We calculated the minimum direct gap and effective hole mass of 12 crystals of space group P3m1 with WC in SIESTA 5.4.2, and the table summarizes the results. All structures used here were first relaxed with PBE.

```
crystal	minimum direct gap (eV)	hole mass (mₑ)
Ba2SrTi3O9	2.58	1.391
AlGa2N3	2.19	0.445
CaBe2CS	2.11	0.482
MgZn3Se4	1.44	0.299
Mg3TeSeS	1.40	0.460
GaBP2	1.02	0.324
Zn2PbSeS2	0.88	1.812
ScGaIn2N4	0.84	0.630
MgCd2Te2Se	0.79	0.208
AlGa5As2P4	0.78	0.168
Zn2CdSeS2	0.57	0.332
MgZn2CdO4	0.49	0.511
```

The effective hole mass and the minimum direct gap do not appear to be related in any clear way for these crystals. Of all the crystals listed, Zn2PbSeS2 has the largest effective hole mass, at 1.812 mₑ. The smallest value belongs to AlGa5As2P4, at 0.168 mₑ.